**The volume per atom, shear modulus, formation energy and density of crystals of space group P4/mmm**

The following table gives the volume per atom, shear modulus, formation energy and density of 10 crystals of space group P4/mmm. Every value in it was calculated with PBEsol in the unnamed code. I should add that calculations of this kind cannot show whether every crystal here can be made. Some exist only on paper.

```
crystal    volume per atom (Å³)  shear modulus (GPa)  formation energy (eV/atom)  density (g/cm³)
Sc2AlN3                  10.341                170.7                       -1.71              4.3
CaSn3SeS3                24.136                 31.2                       -0.88              4.9
Sc2GaN3                  10.669                148.7                       -1.37              5.2
YScN2                    12.835                141.1                       -1.87              5.2
ZrVSiC                   13.662                 89.1                       -0.18              5.5
Sc2InN3                  11.653                132.7                       -1.28              5.9
W2F5                     17.635                 32.2                       -1.29              6.2
Ba2VMnO6                 11.830                111.8                       -2.56              6.7
In2Co                    18.832                 53.2                       -0.01              8.5
TiTa4Mo5                 16.125                 63.8                       -0.16             12.9
```

If I compare two crystals from the table, the one with the higher shear modulus more often than not has the smaller volume per atom. Not every pair fits. For YScN2 and Sc2InN3 the shear modulus is 141.1 GPa and 132.7 GPa, the volume per atom 12.835 Å³ and 11.653 Å³, so YScN2 has the larger volume per atom in spite of its higher shear modulus. If I average the shear modulus over the 4 crystals that contain nitrogen, I get 148.3 GPa. For the rest the mean is 63.5 GPa.